Results for point defects in crystals that contain selenium: defect formation energy and maximum atomic spin moment

For 6 point defects in crystals that contain selenium, the defect formation energy and maximum atomic spin moment were calculated with r2SCAN+rVV10 using VASP, and the table gives the results.

| crystal | crystal structure | defect | defect formation energy (eV) | max. spin moment of an atom (μB) |
|---|---|---|---|---|
| V2Mo2Te7Se | P3m1 | Mo vacancy (site 1 of 2), cell of 35 atoms | 3.7 | 1.277 |
| W2Mo2TeSe7 | Cm | Mo-on-Se antisite (site 1 of 7), cell of 24 atoms | 5.1 | 1.922 |
| W3MoTe4Se4 | Pm | Te vacancy (site 2 of 4), cell of 23 atoms | 2.9 | 0.000 |
| VCrP2Se8 | C2 | Cr-on-P antisite, cell of 36 atoms | -0.5 | 3.115 |
| WSeS | P-6m2 | W-on-S antisite, cell of 24 atoms | 6.6 | 1.504 |
| MoSe2 | P6_3/mmc | Mo-on-Se antisite, cell of 24 atoms | 3.8 | 1.978 |

The highest defect formation energy in the table belongs to the W-on-S antisite in WSeS, at 6.6 eV, and the lowest to the Cr-on-P antisite in VCrP2Se8, at -0.5 eV. In this table, the maximum atomic spin moment and the defect formation energy show no clear relation. For the rest of the table the mean defect formation energy is 2.3 eV, compared with 4.9 eV for the 3 crystals that contain tungsten.

The energies describe neutral defects, with atoms exchanged with the pure elements.